### Computed density and formation energy of crystals that contain silver

This page collects the density and formation energy of 8 crystals that contain silver, as calculated with PBE in VASP.

```
crystal              density (g/cm³)  formation energy (eV/atom)
RbMg2AgF6 (P4/mmm)               4.4                     −2.8723
In2CuAg4Au (Pmm2)               10.5                     −0.0421
InAgTeS (C2)                     5.3                     −0.3278
Cu2AgSn (P3m1)                   8.9                      0.0941
La2Al4Cu3Ag3 (Amm2)              6.6                     −0.3497
Cu4AgPt (Cm)                    11.3                     −0.0149
Ag6BrClO2 (P4/mmm)               7.0                     −0.1319
Ag2GePbS4 (C2/m)                 6.4                     −0.1527
```

Cu2AgSn has the highest formation energy in the table, at 0.0941 eV/atom, while RbMg2AgF6 has the lowest formation energy, at −2.8723 eV/atom. A higher density tends to go with a higher formation energy, although not in every case. This does not hold for In2CuAg4Au and Cu2AgSn. The density of In2CuAg4Au is higher (10.5 g/cm³ against 8.9 g/cm³), but its formation energy of −0.0421 eV/atom is lower than the 0.0941 eV/atom of Cu2AgSn.